# Computed values of ionisation energy, minimum direct gap and electron affinity for films with (110) faces

I used the unnamed code with HSE06 to calculate the ionisation energy, minimum direct gap and electron affinity for 13 films with (110) faces. The table gives the values I obtained.

\begin{tabular}{lrrrrr}
\hline
crystal & crystal structure & film & ionisation energy (eV) & minimum direct gap (eV) & electron affinity (eV) \\
\hline
MgHgTe2(110) & I-42d & 13.7 Å & 5.8 & 2.013 & 3.8 \\
GaAlAs2(110) & I-42d & 14.0 Å & 5.6 & 2.015 & 4.1 \\
CuBSe2(110) & I-42d & 7.4 Å & 5.8 & 2.292 & 3.6 \\
SnO2(110) & Pbcn & 11.0 Å & 8.3 & 2.903 & 5.4 \\
MgZnTe2(110) & I-42d & 11.1 Å & 6.0 & 2.942 & 3.1 \\
NbBiO4(110) & Cmc2\_1 & 11.3 Å & 7.3 & 3.960 & 3.4 \\
Ti3Pb2O8(110) & C2/m & 10.6 Å & 6.2 & 4.142 & 2.4 \\
Mg2V2O7(110) & C2/m & 15.1 Å & 8.5 & 4.501 & 4.1 \\
Cs4TlCl5(110) & I4 & 22.7 Å & 5.6 & 5.149 & 0.7 \\
ZrO2(110) & P2\_1/c & 10.9 Å & 6.8 & 5.303 & 1.5 \\
LaNbO4(110) & C2/c & 9.8 Å & 6.2 & 5.322 & 0.9 \\
HfO2(110) & P2\_1/c & 7.2 Å & 7.0 & 5.405 & 1.6 \\
SiO2(110) & rutile & 8.9 Å & 9.0 & 5.634 & 3.3 \\
\hline
\end{tabular}

In general I found that a larger minimum direct gap goes together with a smaller electron affinity, but not in every case. For SiO2(110) and Cs4TlCl5(110), the relation is reversed. The minimum direct gap of SiO2(110) is larger (5.634 eV against 5.149 eV), but its electron affinity is larger (3.3 eV against 0.7 eV). SnO2(110) is another exception: its minimum direct gap is larger than that of MgHgTe2(110) (2.903 eV against 2.013 eV), but its electron affinity is larger (5.4 eV against 3.8 eV). The mean minimum direct gap is 4.646 eV among the 8 crystals that contain oxygen and 2.882 eV among those that do not. I found the largest minimum direct gap for SiO2(110), at 5.634 eV, while the smallest belongs to MgHgTe2(110), at 2.013 eV.